Calculations with WC in FLEUR MaX-R8.1 give the Fermi velocity and net spin moment per atom of 7 crystals of space group R-3m that contain iron, collected in the table below. Structural relaxation was done beforehand, with PBEsol.

| crystal | mean Fermi velocity (×10⁵ m/s) | net moment per atom (μB) |
|---|---|---|
| FeAgO2 | 1.198 | 0.26 |
| FePt3 | 4.421 | 0.87 |
| FePd3 | 3.696 | 0.95 |
| FeNi3 | 2.696 | 1.06 |
| CrFe3 | 3.092 | 1.35 |
| FeNi | 3.488 | 1.55 |
| Fe3Pt | 3.021 | 2.06 |

In this table, Fermi velocity and net spin moment per atom show no clear relation to each other.